Strontium vacancies: outward shift of the neighbours, defect formation energy and maximum shift of a host atom

The table lists the outward shift of the neighbours, defect formation energy and maximum shift of a host atom of 12 strontium vacancies. All values were calculated with PET-OMat-S in UPET.

\begin{tabular}{lrrrrr}
\hline
crystal & crystal structure & defect & mean outward shift of neighbours (Å) & defect formation energy (eV) & max. shift of a host atom (Å) \\
\hline
SrO & rock salt & Sr vacancy, cell of 31 atoms & 0.191 & 7.3 & 0.2 \\
Sr5Si3 & I4/mcm & Sr vacancy (4-fold site), cell of 31 atoms & 0.134 & 0.5 & 0.2 \\
SrMg4Ti & P-6m2 & Sr vacancy, cell of 35 atoms & -0.060 & 1.7 & 0.2 \\
SrTe & rock salt & Sr vacancy, cell of 31 atoms & 0.075 & 1.9 & 0.1 \\
SrLaGaO4 & Imm2 & Sr vacancy, −1.5\% biaxial strain in the (100) plane, cell of 34 atoms & 0.095 & 7.5 & 0.3 \\
SrAlGe & P-6m2 & Sr vacancy, cell of 23 atoms & -0.137 & 2.2 & 0.5 \\
SrS & rock salt & Sr vacancy, cell of 31 atoms & 0.131 & 2.7 & 0.1 \\
SrPt3P & P4/nmm & Sr vacancy, cell of 29 atoms & -0.049 & 3.7 & 0.2 \\
SrCaBr4 & R-3m & Sr vacancy, cell of 23 atoms & 0.109 & 7.9 & 0.1 \\
Sr3NbAl2O9 & P-3m1 & Sr vacancy (site 2 of 2), cell of 44 atoms & 0.060 & 8.4 & 0.1 \\
BaSr2Hf3O9 & P4/mmm & Sr vacancy, cell of 29 atoms & 0.084 & 8.0 & 0.1 \\
Sr5CdO6 & Pmmm & Sr vacancy (site 1 of 3), cell of 23 atoms & 0.156 & 7.7 & 0.2 \\
\hline
\end{tabular}

Compare the defect formation energy with the outward shift of the neighbours. No clear pattern appears. The Sr vacancy in SrO has the largest outward shift of the neighbours, with 0.191 Å. The Sr vacancy in SrAlGe has the smallest, with −0.137 Å. The defect energies assume neutral defects. They also assume that atoms go to or come from the pure elements.